### Gap between filled and empty levels and maximum atomic spin moment computed for a set of point defects in crystals that contain boron

Below are the calculated gap between filled and empty levels and maximum atomic spin moment of 10 point defects in crystals that contain boron. The calculations used PBEsol as implemented in GPAW 26.7.0.

\begin{tabular}{lrrrr}
\hline
crystal & crystal structure & defect & gap between filled and empty levels (eV) & max. spin moment of an atom (μB) \\
\hline
FeBO3 & R-3c & B-on-Fe antisite, cell of 40 atoms & 0.704 & 3.825 \\
CrBO3 & R-3c & O interstitial, cell of 41 atoms & 1.267 & 2.719 \\
AlBO3 & R-3c & Si-doped, cell of 40 atoms & 0.818 & 0.321 \\
Al2B3N5 & Cm & Al vacancy (site 2 of 2), cell of 29 atoms & 0.000 & 0.175 \\
TaBO4 & I4\_1/amd & Cd-doped, cell of 36 atoms & 0.031 & 0.147 \\
AlB5N6 & R3 & N vacancy (site 1 of 4), cell of 47 atoms & 0.163 & 0.135 \\
AlBN2 & P3m1 & N vacancy (next to 1 B), −1\% biaxial strain in the (0001) plane, cell of 35 atoms & 0.497 & 0.102 \\
B12AsP & R3m & B vacancy (site 3 of 4), cell of 55 atoms & 0.178 & 0.055 \\
GaBSbAs & R3m & Sb vacancy, cell of 27 atoms & 0.000 & 0.041 \\
BAs & zinc blende & As vacancy, cell of 31 atoms & 0.000 & 0.040 \\
\hline
\end{tabular}

As a rule, though not without exceptions, the maximum atomic spin moment is larger for crystals whose gap between filled and empty levels is larger. The comparison of the B vacancy in B12AsP with the Al vacancy in Al2B3N5 runs against the tendency: the gap between filled and empty levels of the B vacancy in B12AsP is larger (0.178 eV against 0.000 eV), whereas its maximum atomic spin moment is smaller (0.055 μB against 0.175 μB). The mean gap between filled and empty levels is 0.705 eV for the 4 crystals that contain oxygen and 0.140 eV for all other entries.